### Table of effective hole mass and minimum direct gap for crystals of space group P3m1

Calculations with LDA in FLEUR MaX-R8.1 gave the effective hole mass and minimum direct gap of 6 crystals of space group P3m1, which are collected in this table. Structural relaxation had been done beforehand with PBEsol. The mean atomic mass was obtained from the formula of each crystal, not from the calculations.

```
crystal	mean atomic mass (u)	hole mass (mₑ)	minimum direct gap (eV)
CdSiCS	46	0.422	0.7
Zn3BeS4	42	0.476	2.5
BaAlGeH	59	0.578	1.2
ZnSiN2	30	0.678	0.8
LiInS2	46	0.731	0.5
LuScO3	54	0.845	3.9
```

The calculated minimum direct gap was largest for LuScO3 (3.9 eV) and smallest for LiInS2 (0.5 eV). The mean atomic masses did not follow the minimum direct gaps in any clear way.